The density, formation energy and lattice parameter a given here for 7 crystals of space group Immm that contain sulfur are results of PBE calculations run in CP2K. The mean atomic mass column is derived from the formula, not from the calculations.

| crystal | density (g/cm³) | mean atomic mass (u) | formation energy (eV/atom) | a (Å) |
|---|---|---|---|---|
| LaSc2S3 | 4.41 | 54 | −1.948 | 3.7960 |
| La2ScS3 | 5.04 | 70 | −2.020 | 3.9620 |
| Pb7Se5S2 | 7.77 | 136 | −0.564 | 4.3502 |
| Cd7Se5S2 | 6.38 | 89 | −0.489 | 4.0226 |
| SnBi2SeS2 | 6.98 | 113 | −0.210 | 4.5997 |
| SnBi2S3 | 6.77 | 105 | −0.204 | 4.6167 |
| La3SeS2 | 5.82 | 93 | −2.092 | 4.2146 |

The highest density in the table belongs to Pb7Se5S2, at 7.77 g/cm³, and the lowest to LaSc2S3, at 4.41 g/cm³. Crystals with a higher density tend to have a higher mean atomic mass. The tendency does not hold for Cd7Se5S2 and La3SeS2. Although Cd7Se5S2 has a higher density, 6.38 g/cm³ against 5.82 g/cm³, its mean atomic mass of 89 u is lower than the 93 u of La3SeS2. The lower density of La3SeS2 does not come from lighter atoms, since its atoms are the heavier ones. It comes from the room they take up. The volume per atom is 26.625 Å³ for La3SeS2 and 23.163 Å³ for Cd7Se5S2. Since density is mass over volume per atom, this settles the comparison. The 3 crystals that contain lanthanum have a mean density of 5.09 g/cm³. The others have a mean density of 6.97 g/cm³.